# Crystals that contain phosphorus: band gaps

Below are band gaps of 9 crystals that contain phosphorus. We calculated them with GPAW 26.7.0 at the WC level. All calculations start from structures relaxed with r2SCAN. The column for mean atomic mass comes from the formula alone.

| crystal | structure | band gap (eV) | mean atomic mass (u) |
|---|---|---|---|
| Al6As5P | Cm | 1.3 | 47 |
| Ga6As5P | Cm | 0.6 | 69 |
| Sr6BiPN2 | Fm-3m | 0.4 | 79 |
| AlB2PN2 | P3m1 | 0.0 | 18 |
| In4SbP3 | P-43m | 0.0 | 84 |
| Al2Ga6AsP7 | P3m1 | 1.2 | 48 |
| BaMg2P2 | I4/mmm | 0.6 | 50 |
| InB2PN2 | P3m1 | 0.3 | 33 |
| KP2 | cubic Laves | 0.0 | 34 |

Among the entries, 3 contain arsenic. Their band gap averages 1.0 eV, while the other crystals average 0.2 eV. We see no clear pattern between mean atomic mass and band gap in this set.